## Crystals that contain silicon compared by minimum direct gap and static permittivity

The table below lists the minimum direct gap and static permittivity of 10 crystals that contain silicon, all calculated with PBEsol in VASP 6.6.1.

| crystal | minimum direct gap (eV) | static relative permittivity |
|---|---|---|
| Si4GeC5 (I-4) | 1.970 | 10.57 |
| Mg4SiGeO8 (P3m1) | 3.908 | 8.08 |
| SiS2 (I-42d) | 3.005 | 7.86 |
| TiSi3O8 (Cmmm) | 1.707 | 22.71 |
| Ge2SiN4 (I-42d) | 2.679 | 11.05 |
| SiC5 (P3m1) | 3.048 | 7.95 |
| CdSi2SnO6 (C2/c) | 3.150 | 13.74 |
| ZrSiO4 (Pmc2_1) | 4.857 | 7.60 |
| SiO2 (Pna2_1) | 5.685 | 3.93 |
| SiO2 (P3_121) | 5.991 | 4.64 |

The static permittivity ranges from 3.93 for SiO2 (Pna2_1) up to 22.71 for TiSi3O8. There is a general tendency in the table for a higher static permittivity to go along with a smaller minimum direct gap. Compare Mg4SiGeO8 and SiS2: the static permittivity is higher for Mg4SiGeO8 (8.08, against 7.86), while the minimum direct gap is larger (3.908 eV, against 3.005 eV).